Listed are 11 crystals of space group Amm2 with their density, lattice parameter a and Fermi velocity, as calculated with LDA in CP2K.

```
crystal  density (g/cm³)  a (Å)  mean Fermi velocity (×10⁵ m/s)
ZrMoH              8.209   4.41                           5.286
AlCuSe2            5.313   3.47                           8.648
CdCoB2             7.594   2.91                           2.987
YNiC2              6.214   3.53                           3.521
Ca2AlSb            3.547   4.17                           3.274
ZnCdSeS            6.093   3.61                           4.587
AlCuTe2            5.926   3.73                           9.170
Zr2GaBi            9.121   4.03                           3.794
Ca2CdSb            4.687   4.43                           4.811
AlCuS2             3.864   3.30                           9.224
Ca2InSb            4.672   4.30                           3.646
```

Here density gives no clear indication of Fermi velocity. The 3 crystals that contain copper have a mean Fermi velocity of 9.014 ×10⁵ m/s, the others one of 3.988 ×10⁵ m/s. Down the group the Fermi velocity neither rises nor falls steadily: AlCuS2 9.224 ×10⁵ m/s, AlCuSe2 8.648 ×10⁵ m/s, AlCuTe2 9.170 ×10⁵ m/s.